This exercise uses 7 crystals of space group P4/nmm. Their effective electron mass, maximum zone-centre phonon frequency without LO shift, volume per atom and effective hole mass come from calculations with r2SCAN in the unnamed code.

| crystal | electron mass (mₑ) | max. phonon at Γ, no LO shift (cm⁻¹) | volume per atom (Å³) | hole mass (mₑ) |
|---|---|---|---|---|
| YInN2 | 0.31 | 618.11 | 13.701 | 0.708 |
| ZrSO | 0.43 | 570.33 | 13.778 | 0.491 |
| NaLiTe | 0.46 | 360.39 | 25.010 | 0.529 |
| BaCdBiF | 0.18 | 213.55 | 26.962 | 0.282 |
| NaCuTe | 0.14 | 165.88 | 22.538 | 0.353 |
| NaAgTe | 0.13 | 142.35 | 25.640 | 0.290 |
| TlAgTe | 0.18 | 106.56 | 29.731 | 0.446 |

The volume per atom and the maximum zone-centre phonon frequency without LO shift mostly move in opposite ways. A crystal with a larger volume per atom usually has a lower maximum zone-centre phonon frequency without LO shift. Compare NaLiTe and NaCuTe. The volume per atom is larger for NaLiTe, 25.010 Å³ against 22.538 Å³. Still, the maximum zone-centre phonon frequency without LO shift of NaLiTe is higher, 360.39 cm⁻¹ against 165.88 cm⁻¹. Now group the crystals. Those that contain tellurium number 4. Their maximum zone-centre phonon frequency without LO shift averages 193.79 cm⁻¹, against 467.33 cm⁻¹ for the others.